The following table summarises minimum direct gaps for 8 crystals of two elements. The values were computed in FLEUR at the LDA (VWN)+SOC level. Relaxation of the structures had been carried out beforehand with PBE. Unlike the other values, the mean atomic mass was not calculated but taken from the formula.

```
crystal    structure  minimum direct gap (eV)  mean atomic mass (u)
MgS        rock salt                    3.357                 28.18
SrH2        fluorite                    2.538                 29.88
SrF2        fluorite                    6.482                 41.87
SiGe     zinc blende                    1.033                 50.36
SrCl2       fluorite                    5.071                 52.84
CeO2        fluorite                    1.855                 57.37
TiGe     zinc blende                    0.166                 60.25
SnS        rock salt                    0.157                 75.38
```

At the ends of the range of the minimum direct gap stand SrF2 (6.482 eV) and SnS (0.157 eV). Crystals with a larger minimum direct gap tend to have a lower mean atomic mass, though not without exceptions. An exception is seen for SrF2 and MgS: SrF2 has the larger minimum direct gap of the two (6.482 eV against 3.357 eV), yet its mean atomic mass is higher (41.87 u against 28.18 u). If the table is divided, the 3 crystals that contain strontium give a mean minimum direct gap of 4.697 eV, and the others give 1.314 eV.